The following table contains calculated values of the densities of states near the Fermi level for 12 crystals of space group P3m1. The calculations were performed in CP2K 2026.2 with PBE. The mean atomic mass listed in the table is obtained from the formula and not from the calculations.

| crystal | mean atomic mass (u) | DOS within 0.2 eV of the Fermi level (states/eV per atom) |
|---|---|---|
| TiTaSi2C4 | 42 | 0.28 |
| HfTiMo2CN3 | 59 | 0.70 |
| ZrHfTaO6 | 61 | 0.69 |
| TiWCN | 64 | 0.34 |
| Ni2RuMo3Si3 | 66 | 0.30 |
| ZnInNiSb | 90 | 0.40 |
| TaC | 96 | 0.44 |
| RuMo | 99 | 0.90 |
| In3Ag7 | 110 | 0.34 |
| NiCuSnBi | 112 | 0.45 |
| CoCuSnBi | 113 | 0.68 |
| Ge2SnPb3C2 | 114 | 0.23 |

The density of states near the Fermi level ranges from 0.23 states/eV per atom for Ge2SnPb3C2 to 0.90 states/eV per atom for RuMo. From these data, no systematic connection between mean atomic mass and density of states near the Fermi level can be identified.

For CoCuSnBi and Ge2SnPb3C2, the mean atomic mass differs only slightly (113 u against 114 u), whereas the density of states near the Fermi level differs markedly (0.68 states/eV per atom against 0.23 states/eV per atom). The 3 crystals that contain molybdenum have a mean density of states near the Fermi level of 0.63 states/eV per atom, compared with 0.43 states/eV per atom for the remaining crystals.